# Crystals with the zinc-blende structure: effective hole mass, formation energy and lattice parameter a

For 6 crystals with the zinc-blende structure, the effective hole mass, formation energy and lattice parameter a were computed with MS2, using GPAW. The results are given in the table.

```
crystal  hole mass (mₑ)  formation energy (eV/atom)  a (Å)
GaAs              0.112                     -0.3423  5.687
AlSb              0.225                     -0.2377  6.163
GaP               0.233                     -0.4105  5.493
BAs               0.259                     -0.1223  4.776
AlAs              0.284                     -0.5971  5.685
BP                0.309                     -0.5334  4.528
```

The effective hole mass ranges from 0.112 mₑ for GaAs to 0.309 mₑ for BP. The effective hole mass and the lattice parameter a tend to move in opposite directions here: a larger effective hole mass usually comes with a smaller lattice parameter a. The trend does not hold for AlSb and GaAs. The effective hole mass is 0.225 mₑ for AlSb and 0.112 mₑ for GaAs, while the lattice parameter a is 6.163 Å and 5.687 Å respectively, so the lattice parameter a of AlSb is larger. Take the series BAs 0.259 mₑ, AlAs 0.284 mₑ, GaAs 0.112 mₑ. Only one element is exchanged, going down its group, yet the effective hole mass goes up at some steps and down at others.